This table collects calculated densities of states near the Fermi level for 7 crystals of space group C2/m, obtained with LDA as implemented in VASP. Geometries come from an earlier relaxation with PBEsol. Unlike the other columns, the mean atomic mass follows from the formula alone and was not calculated.

| crystal | DOS within 0.2 eV of the Fermi level (states/eV per atom) | mean atomic mass (u) |
|---|---|---|
| Ti4CN3 | 0.36 | 30.69 |
| BiP6 | 0.40 | 56.40 |
| HfTiNb2C4 | 0.32 | 57.53 |
| ZnGa4Ni | 0.32 | 67.16 |
| Ta4Cr2N3 | 0.75 | 96.65 |
| Ta4Ru2N3 | 0.60 | 107.55 |
| IrRu | 0.90 | 146.64 |

Where the mean atomic mass is higher, the density of states near the Fermi level is in most cases higher too. This does not hold for ZnGa4Ni and BiP6. The mean atomic mass of ZnGa4Ni is higher (67.16 u against 56.40 u), while its density of states near the Fermi level is lower (0.32 states/eV per atom against 0.40 states/eV per atom).